## Crystals that contain platinum and their calculated formation energy, density of states near the Fermi level and mean nearest-neighbour distance

This table gives the formation energy, density of states near the Fermi level and mean nearest-neighbour distance of 11 crystals that contain platinum, as obtained from PBEsol calculations carried out in VASP 6.6.1. No calculation is needed for the mean atomic mass, which follows from the formula.

```
crystal	structure	formation energy (eV/atom)	DOS within 0.2 eV of the Fermi level (states/eV per atom)	mean atomic mass (u)	mean nearest-neighbour distance (Å)
CoNi2Pt2Si4	P3m1	-0.38	0.48	75.42	2.2846
Fe3PtB2	Fmm2	-0.25	0.60	64.04	2.1855
NiPt3Si4	Pm	-0.70	0.27	94.53	2.3717
LiLu2Pt	Heusler	-0.69	0.71	137.99	2.9415
InPt3	Cu3Au type	-0.37	0.74	175.01	2.8235
Al4Pt	I4/m	-0.39	0.38	60.60	2.7261
Mn2Fe5Pt	Amm2	0.07	1.27	73.02	2.4369
TiAl2Pt	Pmc2_1	-0.61	0.75	74.23	2.6621
FeNiPt	Imm2	-0.15	0.86	103.21	2.5559
NiPtGe2	P2_1/m	-0.45	0.36	99.76	2.3899
Al2CuPt	P2_1	-0.65	0.26	78.15	2.5266
```

In most cases, a higher density of states near the Fermi level goes together with a higher formation energy. LiLu2Pt is an exception to this trend: its density of states near the Fermi level is higher than that of Al4Pt (0.71 states/eV per atom against 0.38 states/eV per atom), yet its formation energy is lower (-0.69 eV/atom against -0.39 eV/atom).

The tendency is broken again by TiAl2Pt and CoNi2Pt2Si4. For TiAl2Pt we find a higher density of states near the Fermi level than for CoNi2Pt2Si4, namely 0.75 states/eV per atom against 0.48 states/eV per atom, and yet a formation energy of -0.61 eV/atom, which is lower than the -0.38 eV/atom found for CoNi2Pt2Si4. The highest density of states near the Fermi level in the table belongs to Mn2Fe5Pt, with 1.27 states/eV per atom, and the lowest density of states near the Fermi level to Al2CuPt, with 0.26 states/eV per atom. For the 3 crystals that contain iron, the mean density of states near the Fermi level comes to 0.91 states/eV per atom. The other crystals give a mean of 0.49 states/eV per atom.